This table summarizes calculated values of lattice parameter c and lattice parameter b for 6 crystals of space group Pnma that contain germanium. Each value comes from rev-vdW-DF2, as implemented in CP2K 2026.2.

```
crystal  c (Å)  b (Å)
GeTe      4.37  4.273
RuGe      6.51  3.098
IrGe      6.32  3.661
GeSe      4.37  3.942
NiGe      5.86  3.507
GeS       4.29  3.727
```

The lattice parameter b and the lattice parameter c broadly move in opposite directions: where the lattice parameter b is larger, the lattice parameter c is usually smaller. An example of an exception is provided by GeTe and GeS. The lattice parameter b is larger for GeTe (4.273 Å) than for GeS (3.727 Å), but the lattice parameter c is larger for GeTe, at 4.37 Å against 4.29 Å. At one end of the range stands RuGe, with a lattice parameter c of 6.51 Å, and at the other GeS, with 4.29 Å.